Calculated density of states near the Fermi level and mean nearest-neighbour distance of crystals that contain tellurium

Below are the density of states near the Fermi level and mean nearest-neighbour distance of 18 crystals that contain tellurium. The values come from AM05 calculations done in VASP, not from measurement.

```
crystal            DOS within 0.2 eV of the Fermi level (states/eV per atom)  mean nearest-neighbour distance (Å)
ThBiTe (P4/nmm)                                                        0.472                                3.215
ThSbTe (P4/nmm)                                                        0.493                                3.181
InPbTe2 (P4/mmm)                                                       0.410                                3.170
CdTe (NiAs type)                                                       0.253                                3.021
HgSn2Te2Se (P3m1)                                                      0.423                                3.011
CdTe (rock salt)                                                       0.475                                3.008
InGeBiTe4 (I-4m2)                                                      0.375                                2.981
ScTe (NiAs type)                                                       0.767                                2.911
GaTe (rock salt)                                                       0.384                                2.901
AlTe (rock salt)                                                       0.426                                2.892
ZnTe (NiAs type)                                                       0.273                                2.841
ZnTe (rock salt)                                                       0.508                                2.832
Ga2TeS (P4/mmm)                                                        0.320                                2.768
InAuTe2 (P3m1)                                                         0.233                                2.754
FeTe (rock salt)                                                       2.156                                2.658
ZnCoTe2 (P-3m1)                                                        0.686                                2.615
FeTe2 (Pnnm)                                                           0.115                                2.512
BeCu3Te4 (P-43m)                                                       0.590                                2.447
```

In this table, the density of states near the Fermi level and the mean nearest-neighbour distance show no clear relation.